**Poisson's ratio and estimated Vickers hardness of crystals that contain arsenic: calculated values**

For 14 crystals that contain arsenic, the Poisson's ratio and estimated Vickers hardness were computed with MACE-MPA-0 in MACE 0.3.16, and the results appear in the table. The mean atomic mass in the table was not a result of the calculations. It followed directly from the chemical formula.

| crystal | structure | Poisson's ratio | mean atomic mass (u) | estimated Vickers hardness (GPa) |
|---|---|---|---|---|
| GaIn3SbAs3 | Pmm2 | 0.32 | 95.1 | 3.15 |
| In4SbAsP2 | R3m | 0.33 | 89.7 | 3.10 |
| In4As3P | P-43m | 0.32 | 89.4 | 3.40 |
| Al2In6SbAs7 | Amm2 | 0.32 | 86.8 | 3.40 |
| AlGa3Sb3As | Amm2 | 0.28 | 84.5 | 3.93 |
| AlGaIn2As4 | P-42m | 0.31 | 78.3 | 3.83 |
| Al2Ga2In2SbAs5 | C2 | 0.30 | 76.6 | 4.01 |
| Al2In5As5P2 | R3m | 0.32 | 76.0 | 3.76 |
| Al4Sb3As | P-43m | 0.29 | 68.5 | 4.03 |
| Al2In3As3P2 | R3m | 0.32 | 68.5 | 4.03 |
| Ga4As3P | P-43m | 0.27 | 66.8 | 5.80 |
| Al2InAs3 | Cm | 0.31 | 65.6 | 4.43 |
| Al2Ga4As5N | P3m1 | 0.34 | 60.1 | 4.14 |
| Al3Ga3As2P4 | Cm | 0.30 | 47.0 | 6.04 |

Among these crystals, Al3Ga3As2P4 had the highest estimated Vickers hardness, at 6.04 GPa, and In4SbAsP2 the lowest, at 3.10 GPa. Crystals with a higher mean atomic mass mostly had a lower estimated Vickers hardness. Not every pair followed this tendency. AlGa3Sb3As had the higher mean atomic mass (84.5 u against 76.0 u for Al2In5As5P2), yet its estimated Vickers hardness was higher: 3.93 GPa against 3.76 GPa. Among the 9 crystals that contain indium, the estimated Vickers hardness averaged 3.68 GPa, against 4.79 GPa among the rest. Although the mean atomic mass of Ga4As3P (66.8 u) was close to that of Al2InAs3 (65.6 u), their estimated Vickers hardnesses differed markedly, at 5.80 GPa and 4.43 GPa.